The table holds the band gap and formation energy of 14 crystals that contain oxygen. All values are my own calculations with WC, run in GPAW 26.7.0.

| crystal | structure | band gap (eV) | formation energy (eV/atom) |
|---|---|---|---|
| ZnGeO3 | R3c | 1.57 | -1.5807 |
| WO2 | P4_2/mnm | 0.00 | -1.9656 |
| Ba3PbO4 | Amm2 | 1.70 | -2.2252 |
| Sr3SeO2 | P-3m1 | 1.54 | -2.4286 |
| AlGaO3 | R3c | 3.68 | -2.4944 |
| ScInO3 | P3m1 | 2.20 | -2.5128 |
| ScAlGa2O6 | R3 | 3.56 | -2.6024 |
| Ba2TaSnO6 | Fm-3m | 0.00 | -2.6071 |
| K2TaNbO6 | P4/mmm | 1.58 | -2.6702 |
| NaTaO3 | R3c | 2.69 | -2.6882 |
| ScGaO3 | R3c | 3.75 | -2.7360 |
| ZrSiO4 | F-43m | 5.14 | -3.0149 |
| YTaO4 | Cmmm | 2.69 | -3.1978 |
| HfO2 | fluorite | 3.69 | -3.5100 |

The formation energy ranges from -3.5100 eV/atom for HfO2 to -1.5807 eV/atom for ZnGeO3. On the whole, the band gap is smaller where the formation energy is higher. An exception I find is Ba3PbO4, whose formation energy (-2.2252 eV/atom) is higher than that of Ba2TaSnO6 (-2.6071 eV/atom) while its band gap (1.70 eV) is larger than that of Ba2TaSnO6 (0.00 eV). Another case that does not fit is AlGaO3 compared with K2TaNbO6. The formation energy of AlGaO3 is higher (-2.4944 eV/atom for AlGaO3, -2.6702 eV/atom for K2TaNbO6), while its band gap is larger (3.68 eV for AlGaO3, 1.58 eV for K2TaNbO6). ScAlGa2O6 and Ba2TaSnO6 have nearly the same formation energy (-2.6024 eV/atom and -2.6071 eV/atom), but clearly different values of band gap: 3.56 eV and 0.00 eV.